For 11 point defects in crystals that contain barium, we calculated the maximum shift of a host atom, defect formation energy and outward shift of the neighbours with PBEsol, using VASP. The results are collected in the table.

| crystal | crystal structure | defect | max. shift of a host atom (Å) | defect formation energy (eV) | mean outward shift of neighbours (Å) |
|---|---|---|---|---|---|
| Ba2LaTaCu2O8 | P4/mmm | Cu vacancy, cell of 27 atoms | 0.168 | 1.6 | 0.15 |
| BaSi6N8O | Imm2 | Si vacancy (next to 3 N and 1 O), cell of 31 atoms | 0.244 | 11.8 | 0.09 |
| BaSrTi2O6 | Pmm2 | Sr-on-Ti antisite, cell of 30 atoms | 0.785 | 7.5 | 0.24 |
| BaTi2PbO6 | P4mm | Ti vacancy, cell of 29 atoms | 1.288 | 12.6 | 0.24 |
| BaSb2O6 | P-31m | O vacancy, cell of 26 atoms | 0.205 | 3.7 | −0.05 |
| Ba3ZnRu2O9 | P-3m1 | Ru vacancy, cell of 29 atoms | 0.210 | 6.1 | 0.17 |
| Ba4Ta2O9 | P6_3/m | Ba vacancy (site 1 of 3), cell of 29 atoms | 0.227 | 9.2 | 0.10 |
| BaAg4Sb2 | R-3m | Ag vacancy (10-fold site), cell of 27 atoms | 0.161 | 0.4 | −0.07 |
| Ba3ZrTi2O9 | Cmm2 | Ba vacancy (site 2 of 2), cell of 29 atoms | 0.097 | 8.9 | 0.07 |
| Ba2ZnWO6 | Fm-3m | W-on-Zn antisite, cell of 40 atoms | 0.069 | 1.0 | −0.07 |
| BaLaAl2Si2 | P6/mmm | Si vacancy, cell of 35 atoms | 0.135 | 0.5 | 0.12 |

- In most cases, the crystals whose maximum shift of a host atom is larger are also those whose outward shift of the neighbours is larger.
- The Si vacancy in BaSi6N8O and the Cu vacancy in Ba2LaTaCu2O8 go against this tendency. The maximum shift of a host atom is 0.244 Å for the Si vacancy in BaSi6N8O and 0.168 Å for the Cu vacancy in Ba2LaTaCu2O8, so it is larger for the Si vacancy in BaSi6N8O, but the outward shift of the neighbours of the Si vacancy in BaSi6N8O is smaller: 0.09 Å compared with 0.15 Å.
- A further exception appears when the O vacancy in BaSb2O6 is compared with the Si vacancy in BaLaAl2Si2. The maximum shift of a host atom of the O vacancy in BaSb2O6 is larger, at 0.205 Å versus 0.135 Å, while the outward shift of the neighbours of the O vacancy in BaSb2O6 is smaller, at −0.05 Å versus 0.12 Å.
- On average, the outward shift of the neighbours is 0.18 Å for the 3 crystals that contain titanium. For the remaining crystals it is 0.06 Å.

In these calculations the defects are neutral, and the energies assume that atoms are exchanged with the pure elements.